The 14 crystals of space group P-3m1 in the table below are compared by their formation energy and density, which were computed with VASP at the PBEsol level. Unlike the other columns, the mean atomic mass was not calculated but taken from the formula of each crystal.

```
crystal       mean atomic mass (u)  formation energy (eV/atom)  density (g/cm³)
Ba2GeTe3                     121.7                      −1.135            5.594
ZnNiTe2                       94.8                      −0.118            7.840
ScAl3Ni2                      40.5                      −0.535            4.721
Ag2Au3Pt4Sn3                 161.9                      −0.165           15.454
Li2Mg3Au                      47.3                      −0.321            4.417
Al2PtIr                      110.3                      −0.922           13.203
ScTlCu2O4                     55.1                      −1.503            6.622
InTl2Bi3                     191.8                       0.038           10.835
CuMo2                         85.1                       0.379            9.818
Ca2HN                         23.8                      −0.819            2.501
Cs2PtF6                       63.9                      −2.192            5.765
Sr2TiMnTe6                   104.4                      −0.782            6.035
Hf5NbC4                      103.3                      −0.735           11.808
Sr2TiSnS6                     53.4                      −1.257            3.981
```

There is a tendency in the table for a higher density to go together with a higher mean atomic mass, even if not every crystal fits it. An example that breaks the trend is CuMo2, whose density of 9.818 g/cm³ is higher than the 5.594 g/cm³ of Ba2GeTe3, but whose mean atomic mass of 85.1 u is lower than the 121.7 u of Ba2GeTe3. Density is the mean atomic mass divided by the volume per atom, so heavier atoms can be offset by a larger volume. This is what happens for Ba2GeTe3: its volume per atom is 36.12 Å³, compared with 14.40 Å³ for CuMo2, which makes it the less dense of the two even though its atoms are heavier.